### Crystals that contain hydrogen and their calculated density and volume per atom

We computed the density and volume per atom of 10 crystals that contain hydrogen with r2SCAN in VASP. The values are listed below. The column with the mean atomic mass contains no calculated values. These follow from the formula of each crystal.

```
crystal              density (g/cm³)  mean atomic mass (u)  volume per atom (Å³)
H10SO4 (P1)                     1.09                  7.08                  10.8
NaBH4 (P-42_1c)                 1.19                  6.31                   8.8
Ti3H2 (P-3m1)                   4.48                 29.12                  10.8
LaH3O3 (P6_3/m)                 4.42                 27.13                  10.2
NaH (rock salt)                 1.45                 12.00                  13.7
AsH (rock salt)                 5.72                 37.96                  11.0
InH3O3 (R-3)                    4.37                 23.69                   9.0
BeH2O2 (P2_12_12_1)             2.00                  8.61                   7.2
BaH4 (C2/m)                     3.65                 28.27                  12.9
TiH (P4_2/mmc)                  4.09                 24.44                   9.9
```

The density is highest for AsH (5.72 g/cm³) and lowest for H10SO4 (1.09 g/cm³). Looking down the table, one sees that the mean atomic mass mostly follows the density: crystals with a higher density usually have a higher mean atomic mass.

A comparison of InH3O3 with BaH4 runs against this tendency: InH3O3 has a higher density (4.37 g/cm³ against 3.65 g/cm³), and yet its mean atomic mass, 23.69 u, is lower than the 28.27 u of BaH4. BaH4 is less dense than InH3O3 despite its heavier atoms. The reason is the volume per atom, 12.9 Å³ compared with 9.0 Å³, and because density is mean atomic mass divided by this volume, nothing else is needed to explain it.